We calculated the maximum atomic spin moment and formation energy of 11 crystals of space group Pnma with PBEsol, running the calculations in Quantum ESPRESSO. The table gathers the results. Note the difference in origin: the mean atomic mass follows from the formula, not from the calculations.

```
crystal   max. spin moment of an atom (μB)  mean atomic mass (u)  formation energy (eV/atom)
LiFeNO4                                3.3                  20.1                       -0.80
LiMnPO4                                4.1                  22.4                       -2.16
LiFePO4                                3.3                  22.5                       -1.99
LiFeAsO4                               3.3                  28.8                       -1.39
MnS2                                   2.1                  39.7                       -0.59
VInO3                                  1.4                  42.8                       -1.93
FeCo2B                                 2.2                  46.1                       -0.24
MnCoSi                                 2.7                  47.3                       -0.47
MnCoP                                  2.5                  48.3                       -0.71
InNiBr3                                1.3                  82.6                       -0.57
VPtSi                                  0.8                  91.4                       -0.68
```

Start by finding the ends of the range. LiMnPO4 has the largest maximum atomic spin moment in the table, 4.1 μB, and VPtSi has the smallest maximum atomic spin moment, 0.8 μB. As a rough rule, crystals with a higher mean atomic mass tend to have a smaller maximum atomic spin moment. Not every pair follows this rule. MnCoSi has a higher mean atomic mass than MnS2 (47.3 u against 39.7 u), yet its maximum atomic spin moment is larger: 2.7 μB against 2.1 μB. If we take only the crystals that contain lithium, there are 4 of them, and their mean maximum atomic spin moment is 3.5 μB. The remaining ones come to 1.9 μB.